## Calculated lattice parameter a and formation energy of crystals of space group Aem2

The table lists the lattice parameter a and formation energy of 6 crystals of space group Aem2, calculated with PET-MAD-S 1.6+D3(BJ) in UPET. The mean atomic mass needs no calculation beyond the formula.

```
crystal,a (Å),mean atomic mass (u),formation energy (eV/atom)
MgAg2SnTe4,9.152,108.64,-0.3606
GaInHgTe4,8.691,127.93,-0.3761
In2CdSe4,8.310,93.99,-0.7146
Al4SbAs2P,8.095,51.31,-0.4965
ZnIn2Se4,8.065,87.27,-0.7425
Ga2HgS4,7.785,66.90,-0.7355
```

The lattice parameter a ranges from 7.785 Å for Ga2HgS4 to 9.152 Å for MgAg2SnTe4. Lattice parameter a and formation energy tend to rise together, with a larger lattice parameter a mostly paired with a higher formation energy. One exception is In2CdSe4. Its lattice parameter a is larger than that of Al4SbAs2P, 8.310 Å against 8.095 Å, but its formation energy is lower, -0.7146 eV/atom against -0.4965 eV/atom. Similar lattice parameter a does not mean similar formation energy: Al4SbAs2P and ZnIn2Se4 have 8.095 Å and 8.065 Å, but -0.4965 eV/atom and -0.7425 eV/atom.